# Calculated density and mean nearest-neighbour distance for crystals of space group Imm2

The table below covers 12 crystals of space group Imm2. Its columns give the density and mean nearest-neighbour distance. None of these values was measured. They come from MACE-MPA-0 calculations in MACE. The mean atomic mass is not a calculated result. It follows from the formula.

```
crystal      mean atomic mass (u)  density (g/cm³)  mean nearest-neighbour distance (Å)
AlIn4P5                      64.1            4.199                                2.505
MgZn2O3                      33.8            4.562                                1.992
Ga2InAsP2                    65.2            4.580                                2.448
GaIn2SbAs2                   95.2            5.301                                2.642
KAlRu2O6                     36.4            5.425                                1.935
Mg2ZnCdO4                    36.3            5.513                                2.114
Sr2IrS2O2                    66.2            5.791                                2.279
YSc2In2N5                    47.8            6.222                                2.295
Sn2Pb3Te3S2                 130.6            6.924                                3.047
EuGd2O3                      85.7            7.175                                2.304
Hf2SiSnO8                    52.6            7.608                                1.924
NiPtMo                      116.6           13.808                                2.669
```

The mean nearest-neighbour distance spans a range from 1.924 Å for Hf2SiSnO8 to 3.047 Å for Sn2Pb3Te3S2. Crystals with a larger mean nearest-neighbour distance tend to have a higher mean atomic mass as well. The tendency does not always hold. For Mg2ZnCdO4 the mean nearest-neighbour distance is 2.114 Å, for Hf2SiSnO8 it is 1.924 Å. The mean atomic mass of Mg2ZnCdO4 is 36.3 u, which is lower than the 52.6 u of Hf2SiSnO8. AlIn4P5 against Sr2IrS2O2 breaks the tendency too. The mean nearest-neighbour distance is 2.505 Å for AlIn4P5 and 2.279 Å for Sr2IrS2O2, so AlIn4P5 has the larger mean nearest-neighbour distance. Even so, AlIn4P5 has the lower mean atomic mass, with 64.1 u against 66.2 u.